**Calculated lattice parameter a, Poisson's ratio and longitudinal speed of sound for crystals of space group P6/mmm that contain germanium**

Let us work through a set of 8 crystals of space group P6/mmm that contain germanium. Their lattice parameter a, Poisson's ratio and longitudinal speed of sound were calculated with the unnamed code at the PBEsol level and are listed below.

| crystal | a (Å) | Poisson's ratio | longitudinal speed of sound (km/s) |
|---|---|---|---|
| GaIr3Ge2 | 5.4494 | 0.32 | 4.89 |
| Mn3CdGe2 | 5.3571 | 0.26 | 5.07 |
| Mn3ZnGe2 | 5.0165 | 0.21 | 5.15 |
| Mn3Ge2Pb | 5.3053 | 0.25 | 5.20 |
| GaRu3Ge2 | 5.3647 | 0.37 | 5.36 |
| GaRh3Ge2 | 5.4023 | 0.29 | 5.65 |
| Mn3Ge2Sn | 5.2229 | 0.24 | 5.82 |
| GaCo3Ge2 | 4.9579 | 0.27 | 6.08 |

Reading down the Poisson's ratio column, GaRu3Ge2 has the highest value at 0.37, and Mn3ZnGe2 has the lowest at 0.21. There is a clear tendency here: where the lattice parameter a is larger, the Poisson's ratio is usually higher too. Compare Mn3Ge2Pb and GaCo3Ge2. Mn3Ge2Pb has the larger lattice parameter a, 5.3053 Å against 4.9579 Å. But its Poisson's ratio, 0.25, is lower than the 0.27 of GaCo3Ge2.